## Volume per atom, effective hole mass, band gap and density of crystals of four elements

This table holds volume per atom, effective hole mass, band gap and density for 8 crystals of four elements. The values come from MS-B86bl calculations in VASP.

\begin{tabular}{lrrrrr}
\hline
crystal & structure & volume per atom (Å³) & hole mass (mₑ) & band gap (eV) & density (g/cm³) \\
\hline
YScCO & P6\_3mc & 15.70 & 1.1 & 1.5 & 4.280 \\
YAlCO & P6\_3mc & 13.56 & 0.6 & 1.6 & 4.406 \\
Ga2InAsP2 & I-4m2 & 23.32 & 0.1 & 0.9 & 4.641 \\
Ga2Cu2SeS3 & C2 & 19.69 & 0.4 & 0.8 & 4.657 \\
GaCuSeS & Cc & 20.48 & 0.3 & 0.6 & 4.952 \\
Ga2Cu2Se3S & C2 & 21.33 & 0.2 & 0.4 & 5.212 \\
YGaCO & P6\_3mc & 13.84 & 0.5 & 1.8 & 5.598 \\
YInCO & P6\_3mc & 15.92 & 0.5 & 1.2 & 6.043 \\
\hline
\end{tabular}

The effective hole mass ranges from 0.1 mₑ for Ga2InAsP2 to 1.1 mₑ for YScCO. The effective hole mass tends to be smaller where the volume per atom is larger. Compare YScCO and YAlCO: the volume per atom is 15.70 Å³ against 13.56 Å³, the effective hole mass 1.1 mₑ against 0.6 mₑ, so YScCO combines a larger volume per atom with an effective hole mass that is larger. YScCO and YInCO have nearly the same volume per atom (15.70 Å³ and 15.92 Å³) but clearly different effective hole mass: 1.1 mₑ against 0.5 mₑ.